# Calculated transverse speed of sound, Poisson's ratio and minimum optical phonon frequency of crystals that contain molybdenum

UPET 0.3.1 calculations with PET-OMat-S gave the transverse speed of sound, Poisson's ratio and minimum optical phonon frequency of the 7 crystals that contain molybdenum in the table.

```
crystal           transverse speed of sound (km/s)  Poisson's ratio  min. optical phonon at Γ (cm⁻¹)
VMoC2 (R-3m)                                  5.01             0.24                            −61.4
MoP2O8 (Pnnm)                                 3.44             0.32                             62.5
HfMoN2 (P312)                                 3.63             0.28                             94.3
InMoO4 (Cmmm)                                 3.54             0.31                            100.8
Ti3MoGe2 (P-3m1)                              2.79             0.34                            109.5
PtWMo2 (P4/mmm)                               2.50             0.34                            111.8
TiMo2 (I4/mmm)                                2.67             0.36                            203.9
```

The minimum optical phonon frequency is highest for TiMo2 (203.9 cm⁻¹) and lowest for VMoC2 (−61.4 cm⁻¹). Crystals with a higher minimum optical phonon frequency tend to have a higher Poisson's ratio. Not every pair fits. Although the minimum optical phonon frequency of HfMoN2 is higher than that of MoP2O8 (94.3 cm⁻¹, 62.5 cm⁻¹), its Poisson's ratio, 0.28, is lower than the 0.32 of MoP2O8. Read negative phonon frequencies in the table as imaginary ones. One of them is enough to show that this form of the structure is not stable.